This table gives the lattice parameter a and minimum direct gap of 8 crystals of space group I-42m. The values come from AM05 calculations run in VASP. No calculation was needed for the mean atomic mass. The formula determines it.

```
crystal	a (Å)	minimum direct gap (eV)	mean atomic mass (u)
ZnCu2SiTe4	5.9574	0.3	91.37
Zn2AlCuS4	5.3208	1.8	43.69
Zn2GaCuS4	5.3353	1.4	49.03
LuScAl2O6	5.1233	3.1	36.99
Zn2GaCuTe4	6.0476	0.7	96.80
Mg2AlCuSe4	5.7528	1.4	56.88
LuYAl2O6	5.1665	3.8	41.38
Zn2InCuS4	5.4357	0.9	54.67
```

No crystal changes place when the sorting key changes from mean atomic mass to lattice parameter a. Zn2GaCuTe4 has the largest lattice parameter a, with 6.0476 Å. LuScAl2O6 has the smallest, with 5.1233 Å.